Using PBE as implemented in Quantum ESPRESSO 7.5, we obtain the maximum atomic spin moment and maximum gap near the Fermi level of 8 point defects in crystals that contain oxygen, shown in the table.

```
crystal     crystal structure                                      defect  max. spin moment of an atom (μB)  max. gap near the Fermi level (eV)
Mg5Zn2O7                 C2/m                                      20% Cu                               0.6                               1.293
BaTiO3                    R3m                                     4.76% N                               0.5                               1.076
GaBO3                    R-3c                                     4.17% N                               0.4                               2.139
Mg3Zn2CdO6                 Pm  Zn vacancy (site 2 of 2), cell of 23 atoms                               0.4                               1.371
TeO2                 P4_32_12                   P-doped, cell of 24 atoms                               0.4                               1.110
CsAlO2                  Fd-3m                  Hg-doped, cell of 32 atoms                               0.2                               2.748
SiO2                       C2                                    12.5% Ag                               0.2                               3.542
SiGeO4                    I-4                  Sb-doped, cell of 30 atoms                               0.1                               2.399
```

- Mg5Zn2O7 with 20% Cu has the largest maximum atomic spin moment in the table (0.6 μB), and Sb-doped SiGeO4 has the smallest maximum atomic spin moment (0.1 μB).
- The maximum gap near the Fermi level and the maximum atomic spin moment run in opposite directions, with a larger maximum gap near the Fermi level generally going with a smaller maximum atomic spin moment.
- Compared with Sb-doped SiGeO4, SiO2 with 12.5% Ag has a larger maximum gap near the Fermi level (3.542 eV against 2.399 eV) but a larger maximum atomic spin moment (0.2 μB against 0.1 μB), contrary to the trend.